For 20 crystals that contain calcium we calculated the minimum direct gaps with PBE, using FLEUR, and the results are collected in the following table. The calculations start from structures that had already been relaxed with PBEsol. Note for the mean atomic mass: it comes from the formula alone, not from the calculations.

```
crystal    structure  minimum direct gap (eV)  mean atomic mass (u)
CaF2        fluorite                    7.666                 26.02
Sr2CaF6         Immm                    7.187                 36.59
CaCdF4          Cmmm                    4.640                 38.08
CaO        rock salt                    4.009                 28.04
CaHfAl2O6        R32                    3.952                 36.85
CaZnO2      I4_1/amd                    3.165                 34.36
CaAl2Se4         I-4                    3.022                 58.56
Ca2OsH6        Fm-3m                    2.737                 30.71
CaZrSeO2      P4/mmm                    2.481                 48.45
CaTe        P6_3/mmc                    2.475                 83.84
CaTiO3          Pnma                    2.469                 27.19
Ca2HN          P-3m1                    1.874                 23.79
Ca2NF          P-3m1                    1.776                 28.29
CaGaSiH         P3m1                    1.268                 34.72
CaAlSiH         P3m1                    1.231                 24.04
Ca3HgO4       P4/mmm                    1.078                 48.10
CaZn2N2        P-3m1                    0.816                 39.77
CaMg2BiP        P3m1                    0.674                 65.73
CaZn2As2       P-3m1                    0.502                 64.14
Ca2Si           Pnma                    0.193                 36.08
```

The mean atomic mass does not follow the minimum direct gap in any obvious direction for this set. The largest minimum direct gap belongs to CaF2 (7.666 eV). The smallest minimum direct gap belongs to Ca2Si (0.193 eV). Among the crystals that contain fluorine, 4 in all, the mean minimum direct gap is 5.317 eV, while the remaining crystals average 1.997 eV. The minimum direct gap is almost identical for CaZrSeO2 and CaTe, 2.481 eV against 2.475 eV, yet their mean atomic masses differ clearly, 48.45 u against 83.84 u.